# Computed minimum direct gap, ionisation energy and electron affinity for films that contain germanium

Below are 10 films that contain germanium with their minimum direct gap, ionisation energy and electron affinity. We computed them with PBE0@PBE, using GPAW 26.7.0. Before the calculations, the structures were relaxed with LDA.

```
crystal	crystal structure	film	minimum direct gap (eV)	ionisation energy (eV)	electron affinity (eV)
Si3Ge(11-20)	P3m1	9.6 Å, H-capped	2.95	5.34	2.788
ZnGeAs2(110)	I-42d	7.9 Å	2.21	5.62	4.029
Ge3Se2O4(101)	–	7 Å, Se at the surface	2.14	6.04	4.033
GeSe2(010)	Fdd2	21.3 Å	3.08	6.74	3.656
Ge3S2O4(101)	–	7 Å, S at the surface	2.63	7.17	4.538
Ge3N4(0001)	P6_3/m	4.6 Å	2.41	7.28	4.934
Si2GeN4(010)	P2_1/m	5.9 Å	3.73	7.38	3.650
SiGeO4(100)	Pmn2_1	6.9 Å	3.86	8.63	4.779
GeO2(101)	–	7 Å, O at the surface	3.55	9.26	5.709
HfGeO4(100)	Cmmm	9.7 Å	3.30	9.31	6.003
```

Where the ionisation energy is higher, the minimum direct gap is usually larger too. Not all crystals follow this. Ge3Se2O4(101) has a higher ionisation energy than Si3Ge(11-20), 6.04 eV against 5.34 eV. Its minimum direct gap, 2.14 eV, is still smaller than the 2.95 eV of Si3Ge(11-20). Ge3N4(0001) and GeSe2(010) are also an exception. Ge3N4(0001) has the higher ionisation energy (7.28 eV against 6.74 eV), but its minimum direct gap is smaller: 2.41 eV against 3.08 eV. Ge3N4(0001) and Si2GeN4(010) match closely in ionisation energy, at 7.28 eV and 7.38 eV. In minimum direct gap they differ clearly, at 2.41 eV and 3.73 eV.